This table collects our r2SCAN+rVV10 results for the density of states near the Fermi level and substitution energy of 8 sulfur-doped crystals. We run all calculations in the unnamed code.

| crystal | crystal structure | defect | DOS within 0.4 eV of the Fermi level (states/eV per atom) | substitution energy (eV) |
|---|---|---|---|---|
| HfTi7N4 | Amm2 | S-doped, cell of 24 atoms | 0.5 | 1.8 |
| Ti2O | CdI2 type | S-doped, cell of 27 atoms | 0.4 | 4.0 |
| Y4HfN5 | I4/m | S-doped, cell of 30 atoms | 0.2 | 0.9 |
| HfTi2N3 | P2/m | S-doped, cell of 24 atoms | 0.4 | 2.9 |
| RuO2 | Pa-3 | S-doped, cell of 48 atoms | 0.5 | 2.5 |
| W2N3 | P6_3/mmc | S-doped, cell of 40 atoms | 0.3 | −1.7 |
| AlBP2 | C2/m | S-doped, cell of 48 atoms | 0.1 | 0.9 |
| Ta4NbC4 | I4/m | S-doped, cell of 36 atoms | 0.3 | 1.5 |

In most cases, a higher substitution energy goes with a higher density of states near the Fermi level. The tendency does not hold for S-doped Ti2O and S-doped HfTi7N4. Although S-doped Ti2O has the higher substitution energy of the two, 4.0 eV against 1.8 eV, its density of states near the Fermi level of 0.4 states/eV per atom is lower than the 0.5 states/eV per atom of S-doped HfTi7N4. Of all entries, S-doped Ti2O shows the highest substitution energy (4.0 eV) and S-doped W2N3 the lowest substitution energy (−1.7 eV).

All defects here are neutral. Their energies assume that atoms are exchanged with the pure elements.